Calculations with GPAW 26.7.0 with local orbitals at the PBE level yielded the band gap and ionisation energy reported below for 6 films that contain copper. Prior to these calculations, all structures were relaxed with PBEsol.

```json
[
  {"crystal": "GaCuSeS(010)", "crystal structure": "Cc", "film": "3.8 Å", "band gap (eV)": 2.153, "ionisation energy (eV)": 5.42},
  {"crystal": "CuInS2(110)", "crystal structure": "I-42d", "film": "3.9 Å", "band gap (eV)": 1.483, "ionisation energy (eV)": 5.18},
  {"crystal": "Cu2BrCl(010)", "crystal structure": "Pmc2_1", "film": "13.2 Å", "band gap (eV)": 0.968, "ionisation energy (eV)": 4.63},
  {"crystal": "InCuSe2(110)", "crystal structure": "I-42d", "film": "8.2 Å", "band gap (eV)": 0.712, "ionisation energy (eV)": 4.79},
  {"crystal": "GaCuSe2(110)", "crystal structure": "I-42d", "film": "5.9 Å", "band gap (eV)": 0.681, "ionisation energy (eV)": 5.08},
  {"crystal": "Cu2GeSe3(100)", "crystal structure": "Imm2", "film": "4.0 Å", "band gap (eV)": 0.574, "ionisation energy (eV)": 4.38}
]
```

In general, a higher ionisation energy goes along with a larger band gap in this set. This trend does not hold for every pair, however. Of GaCuSe2(110) and Cu2BrCl(010), GaCuSe2(110) has the higher ionisation energy (5.08 eV against 4.63 eV), yet its band gap (0.681 eV) is smaller than that of Cu2BrCl(010) (0.968 eV). The ionisation energy ranges from 4.38 eV for Cu2GeSe3(100) to 5.42 eV for GaCuSeS(010).